**Young's modulus and elastic constant C44 for crystals that contain selenium**

This page collects calculated Young's modulus and elastic constant C44 for 6 crystals that contain selenium. The calculations used PBE+D3 as implemented in GPAW 26.7.0.

| crystal | Young's modulus (GPa) | C44 (GPa) |
|---|---|---|
| Al4Se3S (P3m1) | 45 | 8.01 |
| GeSeS (P3m1) | 49 | 8.48 |
| CdSe (wurtzite) | 37 | 11.57 |
| HgSe (zinc blende) | 32 | 18.30 |
| CdSe (zinc blende) | 39 | 21.06 |
| ZnSe (zinc blende) | 74 | 39.70 |

We see no clear link between the elastic constant C44 and the Young's modulus among these crystals. Going down the group, the elastic constant C44 falls at each step: ZnSe 39.70 GPa, CdSe (zinc blende) 21.06 GPa, HgSe 18.30 GPa. ZnSe has the highest elastic constant C44, at 39.70 GPa. Al4Se3S has the lowest, at 8.01 GPa.